The values of band gaps shown here for 16 crystals with the zinc-blende structure come from LDA calculations carried out in Quantum ESPRESSO 7.5. For the structures, we used geometries relaxed with PBEsol. Unlike the other columns, the mean atomic mass comes straight from the formula rather than from the calculations.

| crystal | band gap (eV) | mean atomic mass (u) |
|---|---|---|
| BeO | 6.73 | 13 |
| BeS | 2.88 | 21 |
| GaN | 1.79 | 42 |
| AlAs | 1.35 | 51 |
| SiC | 1.32 | 20 |
| CuI | 1.09 | 95 |
| CdS | 0.83 | 72 |
| CuCl | 0.49 | 49 |
| SiSn | 0.40 | 73 |
| CuBr | 0.35 | 72 |
| WN | 0.00 | 99 |
| InN | 0.00 | 64 |
| HgS | 0.00 | 116 |
| InAs | 0.00 | 95 |
| GaSb | 0.00 | 96 |
| InSb | 0.00 | 118 |

The series CuCl 0.49 eV, CuBr 0.35 eV, CuI 1.09 eV changes a single element down a group, but the band gap does not move in one direction along it. Crystals with a higher mean atomic mass mostly show a smaller band gap, with some exceptions. Comparing CuI and InN shows an exception. The mean atomic mass is higher for CuI (95 u) than for InN (64 u). The band gap, however, is larger for CuI (1.09 eV) than for InN (0.00 eV).